**Calculated mean nearest-neighbour distance and surface energy of films that contain mercury**

For 16 films that contain mercury we calculated the mean nearest-neighbour distance and surface energy with PET-MAD-S 1.6, using UPET. The results are collected in the table below.

```
crystal            crystal structure    film  mean nearest-neighbour distance (Å)  surface energy (J/m²)
Ba4CdHgSn2(10-10)               R-3m   8.7 Å                               3.5058                   0.56
HgTe(10-10)                 wurtzite  12.0 Å                               2.7950                   0.16
HgCdTe2(11-20)                  P3m1   6.9 Å                               2.7858                   0.23
HgPt3(111)                Cu3Au type   4.6 Å                               2.7369                   1.21
ZnCdHgTe3(010)                  Imm2   6.9 Å                               2.7091                   0.30
Hg2TeSe(110)                  Pmc2_1   7.8 Å                               2.6617                   0.16
CdHgTeSe(11-20)                  R3m   4.6 Å                               2.6436                   0.21
CdHg2Se3(11-20)                 P3m1   4.3 Å                               2.5814                   0.22
MgCd2HgSe4(010)                   Cm   6.4 Å                               2.5760                   0.40
Hg5Se4S(11-20)                   R3m   8.6 Å                               2.5729                   0.20
Hg2TeS(11-20)                    R3m   4.4 Å                               2.5639                   0.13
Cd2HgTeS2(11-20)                P3m1   6.4 Å                               2.5502                   0.30
ZnCdHgSe3(11-20)                P3m1   8.4 Å                               2.5101                   0.28
ZnCdHgS3(11-20)                 P3m1   6.1 Å                               2.3815                   0.39
Zn3Hg2SeS4(11-20)                R3m   5.9 Å                               2.3491                   0.35
ZnHgS2(11-20)                   P3m1   3.9 Å                               2.3064                   0.25
```

Of the crystals considered, Ba4CdHgSn2(10-10) has the largest mean nearest-neighbour distance, at 3.5058 Å, whereas ZnHgS2(11-20), at 2.3064 Å, has the smallest. The data show no consistent trend linking the surface energy to the mean nearest-neighbour distance. HgPt3(111) and ZnCdHgTe3(010) are almost indistinguishable in mean nearest-neighbour distance (2.7369 Å against 2.7091 Å), yet their surface energy differs substantially, being 1.21 J/m² for HgPt3(111) and 0.30 J/m² for ZnCdHgTe3(010).